Table of mean nearest-neighbour distance and density for crystals of two elements

Values of mean nearest-neighbour distance and density for 9 crystals of two elements follow. They were calculated with PBE+SOC in SIESTA. The mean atomic mass column comes from the formula alone.

| crystal | mean nearest-neighbour distance (Å) | mean atomic mass (u) | density (g/cm³) |
|---|---|---|---|
| KF | 2.705 | 29.0 | 2.437 |
| CaS | 2.859 | 36.1 | 2.562 |
| CaSe | 2.984 | 59.5 | 3.721 |
| AgCl | 2.821 | 71.7 | 5.303 |
| CsF | 3.029 | 76.0 | 4.537 |
| KI | 3.580 | 83.0 | 3.003 |
| ScSb | 2.952 | 83.4 | 5.382 |
| CaTe | 3.204 | 83.8 | 4.233 |
| PbTe | 3.295 | 167.4 | 7.768 |

Crystals with a higher mean atomic mass mostly have a larger mean nearest-neighbour distance. ScSb is an exception: its mean atomic mass is higher than that of CsF (83.4 u against 76.0 u), yet its mean nearest-neighbour distance is smaller (2.952 Å against 3.029 Å). The largest mean nearest-neighbour distance belongs to KI, at 3.580 Å. The smallest mean nearest-neighbour distance belongs to KF, at 2.705 Å. In the series CaS 2.859 Å, CaSe 2.984 Å, CaTe 3.204 Å, one element moves down its group and the mean nearest-neighbour distance rises at each step.